### Calculated work function and surface energy for films with (11-20) faces that contain nitrogen

Here are 12 films with (11-20) faces that contain nitrogen with their work function and surface energy. Every value comes from an r2SCAN calculation in the unnamed code.

| crystal | crystal structure | film | work function (eV) | surface energy (J/m²) |
|---|---|---|---|---|
| Ce2AsN(11-20) | R-3m | 5.6 Å | 2.9 | 1.30 |
| Ti6NO2(11-20) | P-31m | 10.2 Å | 3.5 | 2.75 |
| Ti2CN(11-20) | R-3m | 9.0 Å | 3.6 | 3.44 |
| TaMoCN(11-20) | P3m1 | 5.9 Å | 3.8 | 2.57 |
| TiNb3C2N2(11-20) | P-6m2 | 6.1 Å | 4.0 | 2.94 |
| HfMoCN(11-20) | P3m1 | 7.4 Å | 4.1 | 2.75 |
| MoN(11-20) | P6_3/mmc | 5.7 Å | 4.2 | 2.46 |
| NbWCN(11-20) | P3m1 | 7.3 Å | 4.4 | 3.48 |
| WN(11-20) | WC type | 8.5 Å | 4.5 | 1.85 |
| InBSbN(11-20) | R3m | 9.0 Å | 4.5 | 0.52 |
| GaInN2(11-20) | R-3m | 6.3 Å | 4.8 | 1.52 |
| Re3N(11-20) | P-6m2 | 7.0 Å | 4.8 | 3.92 |

Averaged over the 3 crystals that contain titanium, the work function is 3.7 eV, against 4.2 eV for the rest. In this table, work function and surface energy show no clear relation.